# Calculated surface energy, work function and density of states near the Fermi level for films with (11-20) faces

This table lists surface energy, work function and density of states near the Fermi level for 9 films with (11-20) faces, all calculated with PBEsol in CP2K 2026.2.

| crystal | crystal structure | film | surface energy (J/m²) | work function (eV) | DOS within 0.2 eV of the Fermi level (states/eV per atom) |
|---|---|---|---|---|---|
| Sr2AgPtAs2(11-20) | P-6m2 | 8.7 Å | 0.97 | 3.82 | 0.58 |
| SiSn(11-20) | NiAs type | 7.6 Å | 0.70 | 4.62 | 0.53 |
| MoC(11-20) | WC type | 4.3 Å | 3.87 | 4.42 | 0.61 |
| CuAuSn2(11-20) | P-3m1 | 6.3 Å | 0.89 | 4.44 | 0.54 |
| ZrHfCN(11-20) | R3m | 9.7 Å | 3.43 | 3.33 | 0.37 |
| RuMo(11-20) | WC type | 6.8 Å | 3.06 | 4.34 | 1.13 |
| VGe2Sb(11-20) | R3m | 5.4 Å | 0.63 | 4.34 | 0.50 |
| VReB4(11-20) | P-6m2 | 8.6 Å | 3.70 | 4.58 | 0.44 |
| TiMoN(11-20) | P3m1 | 6.0 Å | 2.93 | 3.37 | 0.65 |

As far as this table goes, work function and density of states near the Fermi level look unrelated. Averaged over the 3 crystals that contain molybdenum, density of states near the Fermi level comes to 0.80 states/eV per atom. For all the others it's 0.49 states/eV per atom.